## Formation energy and density of states near the Fermi level of crystals of four elements

Calculations with LAK in VASP 6.6.1 gave the formation energy and density of states near the Fermi level of 14 crystals of four elements. The table below shows the results.

```
crystal,formation energy (eV/atom),DOS within 0.2 eV of the Fermi level (states/eV per atom)
In2BAsP2 (P3m1),0.02,0.042
TiCrCN (P4/mmm),-0.85,0.099
Sr2FeSnO6 (Fm-3m),-2.40,0.145
NiPd2PtGe2 (P-4m2),-0.43,0.174
Ta2NbSiC4 (P3m1),-0.06,0.234
TiTaNbN3 (Imm2),-1.28,0.327
Ti4AlGaC2 (P-6m2),-0.78,0.329
AlWCO (P3m1),-0.76,0.430
Ti3NbMoN5 (I4mm),-1.33,0.499
TaWMoN3 (R3),-0.56,0.499
CoNiSiGe (Pmm2),-0.02,0.510
ZrTa2SiC4 (P3m1),-0.10,0.561
TiVWN3 (Imm2),-0.90,0.574
CoPtSiGe (P4mm),-0.08,0.590
```

The formation energy of In2BAsP2 is 0.02 eV/atom. This is the highest value in the table. The formation energy of Sr2FeSnO6 is the lowest, at −2.40 eV/atom. No clear link between the density of states near the Fermi level and the formation energy appears in these data. The table holds 4 crystals that contain silicon. The mean formation energy is −0.07 eV/atom for these and −0.93 eV/atom for the rest.